### Crystals that contain nitrogen: effective electron mass and band gap

The table lists effective electron mass and band gap for 11 crystals that contain nitrogen, calculated with LDA in SIESTA. Structural relaxation was performed separately, with r2SCAN. Mean atomic mass is listed for reference. It is determined by the formula and not by the calculations.

| crystal | structure | mean atomic mass (u) | electron mass (mₑ) | band gap (eV) |
|---|---|---|---|---|
| Ga3InN4 | Cm | 47.50 | 0.123 | 1.1 |
| Mg2AsN3 | Cmc2_1 | 27.59 | 0.275 | 2.7 |
| YSc2InN4 | C2/m | 43.71 | 0.422 | 0.8 |
| Al3In2BN6 | Cm | 33.79 | 0.268 | 1.7 |
| ScIn3Bi2N6 | C2 | 74.28 | 0.282 | 0.4 |
| ScAlGa2N4 | Pm | 33.43 | 0.283 | 2.9 |
| Cd3WN4 | Pmn2_1 | 72.14 | 0.765 | 1.2 |
| AlGa6InN8 | Cm | 42.01 | 0.173 | 1.7 |
| ScAlInN3 | P3m1 | 38.13 | 0.265 | 1.1 |
| Y6ScInN8 | P2/m | 50.33 | 0.216 | 0.4 |
| Mg2TaN3 | C2/m | 45.26 | 0.386 | 1.1 |

In general, where the band gap is larger, the mean atomic mass is lower. Cd3WN4 and YSc2InN4 deviate from this tendency. Cd3WN4 has the larger band gap of the two (1.2 eV against 0.8 eV), yet its mean atomic mass is higher than that of YSc2InN4 (72.14 u against 43.71 u). Mean band gap: 1.0 eV for the 7 crystals that contain indium, 2.0 eV for the remaining crystals. Calculations of this kind do not show whether all of these crystals can be made. Some of them exist only on paper.